## Crystals of three elements: band gaps

Here we consider 10 crystals of three elements and report their band gaps, which were calculated at the r2SCAN level with the unnamed plane-wave code. Unlike the other columns, the mean atomic mass is fixed by the formula and needs no calculation.

| crystal | structure | band gap (eV) | mean atomic mass (u) |
|---|---|---|---|
| NaCrO2 | R-3m | 2.5 | 26.7 |
| Cr2AlC | P6_3/mmc | 0.0 | 35.7 |
| CsNO3 | Pmmn | 3.7 | 39.0 |
| Y2CF2 | P-3m1 | 1.5 | 45.6 |
| LaScO3 | Pnma | 4.5 | 46.4 |
| CsCdF3 | cubic perovskite | 4.2 | 60.5 |
| GdRu2Si2 | I4/mmm | 0.0 | 83.1 |
| BaHI | P4/nmm | 3.2 | 88.4 |
| Rb4I3Cl | Pm-3m | 4.5 | 94.8 |
| Tl4HgI6 | P4/mnc | 1.6 | 161.8 |

The band gap does not follow the mean atomic mass in any recognizable way across these crystals. The crystals Y2CF2 and LaScO3 have nearly the same mean atomic mass, 45.6 u and 46.4 u, yet their band gaps differ clearly, at 1.5 eV and 4.5 eV.